## Lattice parameter c, mean nearest-neighbour distance, formation energy and density of crystals of space group C222 that contain tin

The table below lists the lattice parameter c, mean nearest-neighbour distance, formation energy and density of 7 crystals of space group C222 that contain tin, all calculated with LDA in VASP 6.6.1.

\begin{tabular}{lrrrr}
\hline
crystal & c (Å) & mean nearest-neighbour distance (Å) & formation energy (eV/atom) & density (g/cm³) \\
\hline
AgAuSn8 & 6.476 & 2.840 & -0.061 & 8.574 \\
Si4Ge6SnPb & 5.718 & 2.450 & 0.119 & 5.124 \\
Si2SnO6 & 5.846 & 1.644 & -2.583 & 3.134 \\
AuPdSn8 & 6.439 & 2.773 & -0.205 & 8.822 \\
NiAuSn8 & 6.370 & 2.690 & -0.141 & 8.732 \\
NbSi4Ge6Sn & 5.477 & 2.423 & 0.239 & 4.636 \\
HfSi4Ge6Sn & 5.528 & 2.431 & 0.166 & 5.055 \\
\hline
\end{tabular}

On the whole, a larger mean nearest-neighbour distance goes along with a larger lattice parameter c in this set. The trend breaks for HfSi4Ge6Sn relative to Si2SnO6, where a larger mean nearest-neighbour distance (2.431 Å rather than 1.644 Å) comes with a lattice parameter c that is smaller, namely 5.528 Å rather than 5.846 Å.